Table of crystals of space group P4/mmm that contain oxygen with band gaps

We calculated the band gaps of 17 crystals of space group P4/mmm that contain oxygen. The method was G0W0@PBE. The calculations ran in VASP 6.6.1. The atomic positions and cells had already been relaxed with PBEsol. The column with the mean atomic mass needs no calculation. The formula determines it.

| crystal | band gap (eV) | mean atomic mass (u) |
|---|---|---|
| Ba2ZrHfO6 | 4.854 | 64.04 |
| BaTi2SnO6 | 2.716 | 44.78 |
| Ba2ZrTiO6 | 3.702 | 50.97 |
| Ca2ZrTiO6 | 4.092 | 31.52 |
| SrTi2GeO6 | 3.317 | 35.20 |
| BaSn2PbO6 | 2.516 | 67.79 |
| BaTi2PbO6 | 3.053 | 53.63 |
| KLaTi2O6 | 3.308 | 36.97 |
| Ca2TiSiO6 | 3.802 | 25.21 |
| CaTi2PbO6 | 3.168 | 43.90 |
| BaHf2PbO6 | 4.153 | 79.75 |
| ZrHfPb2O6 | 2.667 | 78.01 |
| Ba2TiSnO6 | 3.516 | 53.72 |
| HfTiPb2O6 | 2.641 | 73.68 |
| Ba2ZrSnO6 | 5.082 | 58.06 |
| NaYGe2O6 | 2.957 | 35.31 |
| La2AlGaO6 | 4.719 | 47.05 |

In this table the mean atomic mass and the band gap show no clear relation. The band gap ranges from 2.516 eV for BaSn2PbO6 to 5.082 eV for Ba2ZrSnO6. Not every crystal here has been made. These calculations cannot tell which ones can be. Some are known only from calculations.